Calculated elastic constant C44 and volume per atom of crystals of space group P-62m

UPET 0.3.1 was used with PET-OMAD-S to calculate the elastic constant C44 and volume per atom of 17 crystals of space group P-62m. The table gives the results.

| crystal | C44 (GPa) | volume per atom (Å³) |
|---|---|---|
| TaNb3V2N6 | 196.84 | 10.0 |
| Ta2WN3 | 189.16 | 11.1 |
| Ta6Si2B | 121.33 | 15.1 |
| NbMoSi | 119.43 | 15.1 |
| Ti6Ga2B | 89.93 | 14.9 |
| Hf3Ga2Cu4 | 88.93 | 15.3 |
| CaLiAs | 43.95 | 20.3 |
| YGaGe | 37.78 | 20.2 |
| Hf3Sb2S3 | 35.62 | 22.2 |
| NaCaP | 33.16 | 22.2 |
| YGaSn | 32.06 | 22.7 |
| BaF2 | 24.53 | 17.4 |
| Mg4PCl5 | 17.67 | 24.1 |
| CsKS2 | 14.33 | 34.2 |
| Mg4PI5 | 14.31 | 34.0 |
| BaI2 | 12.34 | 40.2 |
| Cs5NaSe3 | 1.05 | 43.8 |

Where the elastic constant C44 is higher, the volume per atom is mostly smaller. Hf3Sb2S3 is an exception. Its elastic constant C44 is higher than that of BaF2, 35.62 GPa against 24.53 GPa. Yet its volume per atom is larger, 22.2 Å³ against 17.4 Å³. Averaged over the 3 crystals that contain tantalum, the elastic constant C44 is 169.11 GPa. Averaged over the others, it is 40.36 GPa. TaNb3V2N6 has the highest elastic constant C44 in the table, at 196.84 GPa. Cs5NaSe3 has the lowest, at 1.05 GPa.